### Screening results: Fermi velocity and mean nearest-neighbour distance for crystals that contain tungsten

This table brings together the Fermi velocity and mean nearest-neighbour distance of 12 crystals that contain tungsten. The numbers come from calculations with r2SCAN+rVV10 in VASP 6.6.1.

```
crystal   structure  mean Fermi velocity (×10⁵ m/s)  mean nearest-neighbour distance (Å)
AlW            Cmmm                             7.7                                 2.69
TaWMo          P3m1                             7.4                                 2.75
WP2          I4/mmm                             7.4                                 2.60
WB             Cmcm                             7.1                                 2.09
ReW2           Fmmm                             7.1                                 2.70
RuW          P4/mmm                             6.3                                 2.74
TiWN2          R-3m                             6.2                                 2.12
Nb2W         I4/mmm                             5.5                                 2.79
W2SiC          R-3m                             5.3                                 2.28
Ru3W     Cu3Au type                             5.1                                 2.71
AlW3           Immm                             4.3                                 2.67
NiW2       fluorite                             4.0                                 2.48
```

Sorting by Fermi velocity leaves the mean nearest-neighbour distance without a clear pattern. RuW and TiWN2 have nearly the same Fermi velocity (6.3 ×10⁵ m/s and 6.2 ×10⁵ m/s), but their values of mean nearest-neighbour distance differ clearly: 2.74 Å against 2.12 Å. The highest Fermi velocity belongs to AlW and the lowest Fermi velocity to NiW2, with 7.7 ×10⁵ m/s and 4.0 ×10⁵ m/s respectively.